The work function and surface energy of 8 films that contain copper fill the table below. None of these numbers is measured. VASP computes them all with PBE.

| crystal | crystal structure | film | work function (eV) | surface energy (J/m²) |
|---|---|---|---|---|
| La2InCu2(101) | P4/mbm | 7.1 Å | 2.87 | 0.96 |
| Fe2CuAuBi2(001) | P-4m2 | 22.7 Å | 3.87 | 0.44 |
| LaAl3Cu(100) | I4mm | 8.6 Å | 3.89 | 1.27 |
| AlCu(100) | C2/m | 12.9 Å | 4.43 | 0.81 |
| Al5NiCu4(010) | Cm | 4.1 Å | 4.51 | 1.33 |
| Ni2Cu5(100) | C2/m | 4.0 Å | 4.58 | 1.86 |
| CrCuS2(11-20) | R3m | 5.3 Å | 5.03 | 0.62 |
| Sr2CuBr2O2(100) | I4/mmm | 8.0 Å | 5.30 | 0.74 |

The surface energy ranges from 0.44 J/m² for Fe2CuAuBi2(001) up to 1.86 J/m² for Ni2Cu5(100). The work functions scatter without a clear trend when we order the crystals by surface energy.